Films that contain tin: density of states near the Fermi level and work function

Listed below are 6 films that contain tin with their density of states near the Fermi level and work function. The values were calculated in PySCF at the PW91 level. The geometries used here came from an earlier relaxation with PBEsol.

```
crystal,crystal structure,film,DOS within 0.2 eV of the Fermi level (states/eV per atom),work function (eV)
Mo3Sn(0001),P6_3/mmc,7.0 Å,0.644,4.715
SnP(100),I4mm,7.6 Å,0.406,4.654
SnC(001),Pnnm,7.1 Å,0.254,4.529
CuAuSn(001),–,"13 Å, Sn at the surface",0.404,4.528
Pt2Sn3(0001),P6_3/mmc,19.5 Å,0.397,3.909
SnPb3(0001),P6_3/mmc,8.5 Å,0.906,3.872
```

Of the crystals in the table, Mo3Sn(0001) had the largest work function, at 4.715 eV, and SnPb3(0001) the smallest, at 3.872 eV. The work function and the density of states near the Fermi level appeared unrelated across the table.